This report covers 14 aluminium-doped crystals. For each of them I calculated the change in volume per atom, maximum gap near the Fermi level and distance to the site's neighbours with PBE in VASP, and the table gives the values.

```
crystal	crystal structure	defect	change in volume (%)	max. gap near the Fermi level (eV)	mean distance to neighbours (Å)
SiO2	I-42d	Al-doped, +1% biaxial strain in the (001) plane, cell of 24 atoms	3.183	5.434	1.74
ZnO	zinc blende	Al-doped, cell of 32 atoms	-0.324	0.673	1.81
Si2GeN4	Cc	Al-doped, cell of 28 atoms	0.117	3.324	1.86
ZnSiN2	P3m1	Al-doped, cell of 36 atoms	-0.205	0.795	1.89
Si2PbN4	I-42d	Al-doped, cell of 28 atoms	-3.738	0.959	1.90
MgSiO3	R32	Al-doped, cell of 40 atoms	1.201	4.835	1.93
SiC	R3m	Al-doped, −1% biaxial strain in the (111) plane, cell of 32 atoms	0.512	1.283	1.98
Mg5Zn3O8	C2/m	Al-doped, cell of 32 atoms	0.879	2.209	1.98
Mg4SiSnO8	F-43m	Al-doped, cell of 28 atoms	0.454	2.594	1.99
HfSnSe2S2	C2	Al-doped, cell of 30 atoms	-0.951	0.639	2.33
Ga7AsP6	Imm2	Al-doped, cell of 28 atoms	-0.016	1.318	2.39
Mg2Zn2TeS3	Amm2	Al-doped, cell of 32 atoms	1.034	0.996	2.41
GaInAsP	Pmm2	Al-doped, −1% biaxial strain in the (100) plane, cell of 32 atoms	-0.017	0.328	2.44
MgTe	wurtzite	Al-doped, cell of 36 atoms	0.205	1.829	2.81
```

Among these results, Al-doped GaInAsP has the smallest maximum gap near the Fermi level (0.328 eV) and Al-doped SiO2 the largest maximum gap near the Fermi level (5.434 eV). As far as I can see, the change in volume per atom tends to follow the maximum gap near the Fermi level: where the maximum gap near the Fermi level is larger, the change in volume per atom is usually larger too. I note an exception in Al-doped Si2GeN4 compared with Al-doped Mg2Zn2TeS3: its maximum gap near the Fermi level is larger (3.324 eV versus 0.996 eV), while its change in volume per atom is smaller (0.117 % versus 1.034 %). I see a further case with Al-doped Si2PbN4 and Al-doped GaInAsP: Al-doped Si2PbN4 has the larger maximum gap near the Fermi level (0.959 eV, compared with 0.328 eV for Al-doped GaInAsP), but its change in volume per atom is smaller, at −3.738 % against −0.017 %. The 5 crystals that contain oxygen have a mean maximum gap near the Fermi level of 3.149 eV, while the others average 1.275 eV.